All values of work function and density of states near the Fermi level in this table come from PBE calculations performed with PySCF on 6 films that contain ruthenium.

| crystal | crystal structure | film | work function (eV) | DOS within 0.2 eV of the Fermi level (states/eV per atom) |
|---|---|---|---|---|
| AlRu(110) | CsCl type | 6.4 Å | 4.80 | 1.0 |
| NbAlRu2(110) | P4/mmm | 6.6 Å | 4.84 | 0.7 |
| PtRu3(10-10) | – | 9 Å, Pt at the surface | 5.56 | 1.3 |
| Ir2Ru5(110) | – | 9 Å, Ir at the surface | 3.07 | 1.3 |
| LaRu2P2(101) | I4/mmm | 3.8 Å | 4.43 | 1.2 |
| TaNbRu2(110) | P4/mmm | 6.5 Å | 4.70 | 0.9 |

With 5.56 eV, PtRu3(10-10) shows the largest work function in the table, while the smallest work function, 3.07 eV, belongs to Ir2Ru5(110). Within this set, the work function does not follow the density of states near the Fermi level in any obvious way.